Calculated distance to the site's neighbours and change in volume per atom for point defects in crystals that contain titanium

The table lists the distance to the site's neighbours and change in volume per atom of 16 point defects in crystals that contain titanium, calculated with HSE06 in the unnamed code.

| crystal | crystal structure | defect | mean distance to neighbours (Å) | change in volume (%) |
|---|---|---|---|---|
| TiAu | P4/nmm | 12.5% Ag | 2.9848 | 0.025 |
| Sr2TiO4 | I4/mmm | Ta-doped, cell of 63 atoms | 1.9694 | 0.961 |
| Ti2O3 | R-3c | 16.7% F | 2.2712 | 1.720 |
| TiCo2 | cubic Laves | Mn-doped, cell of 24 atoms | 2.2399 | 0.490 |
| TiAg | P4/nmm | Ta-doped, cell of 32 atoms | 2.8879 | 0.096 |
| Ti2In5 | P4/mbm | 25% Zr | 3.0848 | 2.648 |
| PbTiO3 | P4mm | Si-doped, cell of 30 atoms | 2.4181 | 6.963 |
| LaTiO3 | Pnma | 4.17% F | 2.1761 | 1.288 |
| Ti4AlN3 | P6_3/mmc | 12.5% In | 2.9140 | 0.643 |
| TiO2 | I4_1/amd | Ag-doped, cell of 30 atoms | 2.0278 | 1.876 |
| TiS2 | I4_1/amd | Sb-doped, cell of 24 atoms | 2.5619 | 3.472 |
| TiRu | CsCl type | Mn-doped, cell of 32 atoms | 2.6057 | -0.527 |
| TiS | NiAs type | Sn-doped, cell of 36 atoms | 2.6301 | 3.922 |
| Ti10Ga6C | P-31m | 5% Ta | 2.6960 | 0.271 |
| BaTiO3 | R3m | Ca-doped, cell of 45 atoms | 2.7949 | -1.356 |
| Ti4Co7Ge6 | Im-3m | Ga-doped, cell of 34 atoms | 2.4058 | 0.016 |

Comparing change in volume per atom with distance to the site's neighbours across the table reveals no clear pattern.